**Data on formation energy and density for crystals that contain selenium**

The table lists the formation energy and density of 10 crystals that contain selenium, calculated with PET-OMAD-S in UPET. The mean atomic mass is not a calculated result but follows from the chemical formula.

| crystal | structure | formation energy (eV/atom) | density (g/cm³) | mean atomic mass (u) |
|---|---|---|---|---|
| Mg4SiGe3Se12 | R3 | -0.51 | 4.87 | 64.5 |
| Be3CdTe2Se2 | Pm | -0.49 | 5.18 | 69.1 |
| Cu3Se2 | P-42_1m | -0.13 | 6.90 | 69.7 |
| Ga2Se3 | Cc | -0.56 | 5.14 | 75.3 |
| Y2ZnSe4 | spinel | -1.50 | 5.08 | 79.9 |
| ZnCd7TeSe3S4 | Pm | -0.58 | 5.30 | 84.1 |
| ZnCd2HgSe2S2 | R3m | -0.52 | 5.90 | 89.1 |
| In3AgAs2Se2 | P-4m2 | -0.28 | 5.67 | 95.0 |
| GeSn2Te2Se | P3m1 | -0.27 | 6.42 | 107.4 |
| Hg6Te3SeS2 | Pmmm | -0.03 | 9.88 | 144.1 |

The highest formation energy belongs to Hg6Te3SeS2 (-0.03 eV/atom), the lowest to Y2ZnSe4 (-1.50 eV/atom). A higher formation energy mostly goes with a higher density. Compared with ZnCd7TeSe3S4, Mg4SiGe3Se12 has a higher formation energy, -0.51 eV/atom against -0.58 eV/atom, and nevertheless a lower density, 4.87 g/cm³ against 5.30 g/cm³. Crystals that contain zinc, 3 in number, average -0.87 eV/atom in formation energy, while the rest average -0.32 eV/atom.